# Calculated values of transverse speed of sound, maximum zone-centre phonon frequency without LO shift and Young's modulus for a set of crystals of three elements

This table collects 10 crystals of three elements. Their transverse speed of sound, maximum zone-centre phonon frequency without LO shift and Young's modulus were calculated with MACE at the MACE-MPA-0 level.

| crystal | transverse speed of sound (km/s) | max. phonon at Γ, no LO shift (cm⁻¹) | Young's modulus (GPa) |
|---|---|---|---|
| YZrN2 (R-3m) | 4.553 | 496.8 | 328 |
| Ta2Nb3C5 (C2/m) | 4.361 | 649.3 | 494 |
| Zr3Hf4N7 (R-3m) | 3.447 | 469.6 | 332 |
| TiWO4 (P2_1/c) | 3.180 | 629.6 | 189 |
| Mn2NiAg (P4/mmm) | 2.436 | 217.6 | 123 |
| Zn2CuO3 (P3m1) | 2.287 | 461.4 | 80 |
| TaCrCo (P3m1) | 2.226 | 204.4 | 160 |
| NdYO3 (P3m1) | 2.215 | 472.0 | 86 |
| GePb3C2 (C222_1) | 1.660 | 393.2 | 64 |
| Zn2AgAu (P4/mmm) | 1.295 | 154.3 | 53 |

Of all entries, Zn2AgAu has the lowest transverse speed of sound and YZrN2 the highest, at 1.295 km/s and 4.553 km/s respectively. There is a general trend in the table for the Young's modulus to be higher where the transverse speed of sound is higher. One exception is YZrN2. Its transverse speed of sound is higher than that of Ta2Nb3C5 (4.553 km/s against 4.361 km/s), yet its Young's modulus is lower (328 GPa against 494 GPa).